**Films that contain oxygen: ionisation energy, maximum atomic spin moment and electron affinity**

11 films that contain oxygen, ionisation energy, maximum atomic spin moment and electron affinity. All values calculated with PBE in Quantum ESPRESSO 7.5.

| crystal | crystal structure | film | ionisation energy (eV) | max. spin moment of an atom (μB) | electron affinity (eV) |
|---|---|---|---|---|---|
| CaMnO3(100) | Pnma | 5.4 Å | 5.16 | 2.22 | 4.31 |
| NiWO4(001) | P2/c | 9.9 Å | 7.29 | 1.51 | 6.71 |
| Zn2NiO3(110) | – | 10 Å, Ni at the surface | 5.16 | 1.38 | 5.00 |
| Na4IrO4(001) | I4/m | 4.8 Å | 3.57 | 1.21 | 2.74 |
| HfVO4(110) | – | 7 Å, O at the surface | 4.74 | 1.16 | 4.68 |
| LiNiO2(100) | C2/m | 9.6 Å | 6.32 | 0.69 | 6.23 |
| Li2CrO3(001) | C2/c | 7.0 Å | 3.85 | 1.54 | 3.52 |
| MgNiO2(11-20) | R-3m | 4.5 Å | 3.95 | 1.11 | 3.86 |
| NbMnO4(100) | I-4m2 | 7.9 Å | 5.73 | 3.15 | 5.67 |
| NiAs2O6(11-20) | P-31m | 4.9 Å | 6.96 | 1.51 | 6.31 |
| TiVO4(010) | Cmmm | 6.6 Å | 5.25 | 0.76 | 5.23 |

In this table, ionisation energy does not follow maximum atomic spin moment in any clear way. Similar maximum atomic spin moment, different ionisation energy: Li2CrO3(001) (1.54 μB, 3.85 eV) and NiAs2O6(11-20) (1.51 μB, 6.96 eV).